## The density, longitudinal speed of sound and Debye temperature of crystals that contain aluminium

For 6 crystals that contain aluminium, the table gives the density, longitudinal speed of sound and Debye temperature. These are calculated values, obtained with PBE in VASP.

| crystal | structure | density (g/cm³) | longitudinal speed of sound (km/s) | elastic Debye temperature (K) |
|---|---|---|---|---|
| Al4PN3 | P-43m | 2.9 | 9.449 | 757.9 |
| Sc3AlN4 | R-3m | 4.2 | 9.763 | 874.6 |
| AlIn3O6 | R3 | 6.5 | 6.328 | 485.9 |
| AlInAsP | Pmm2 | 4.1 | 5.160 | 329.3 |
| InAlN2 | R3m | 5.3 | 6.851 | 525.1 |
| AlGaInAsP2 | Pmm2 | 4.1 | 5.395 | 356.4 |

The density and the Debye temperature do not show any clear connection across these crystals. Calculated with PBE, volumes are usually a bit too large. The densities are correspondingly a bit too low.